Computed formation energy, volume per atom and maximum zone-centre phonon frequency without LO shift for crystals that contain scandium

The table lists the formation energy, volume per atom and maximum zone-centre phonon frequency without LO shift of 9 crystals that contain scandium, calculated with MACE-MPA-0 in MACE.

| crystal | formation energy (eV/atom) | volume per atom (Å³) | max. phonon at Γ, no LO shift (cm⁻¹) |
|---|---|---|---|
| ScCuSn2O6 (Pmm2) | −1.841 | 12.7 | 675.1 |
| ScTiSO6 (P312) | −2.277 | 10.3 | 669.1 |
| Sc4VN5 (R-3m) | −1.771 | 10.8 | 634.7 |
| ScAlGa2N4 (Cmmm) | −0.778 | 9.9 | 615.8 |
| LaSc2N3 (P-3m1) | −1.636 | 13.6 | 581.0 |
| ScZnInC2 (P-4m2) | 0.464 | 15.4 | 486.5 |
| CeScO3 (P3m1) | −3.456 | 13.5 | 436.7 |
| Sc2Zn4FeGe2 (I4/mmm) | −0.288 | 17.4 | 248.2 |
| ScAl2Sb3 (P-6m2) | −0.244 | 24.2 | 238.5 |

As a tendency, the maximum zone-centre phonon frequency without LO shift is lower for the crystals with a larger volume per atom. The tendency fails for ScCuSn2O6 and ScAlGa2N4. Although ScCuSn2O6 has the larger volume per atom, 12.7 Å³ against 9.9 Å³, its maximum zone-centre phonon frequency without LO shift of 675.1 cm⁻¹ is higher than the 615.8 cm⁻¹ of ScAlGa2N4.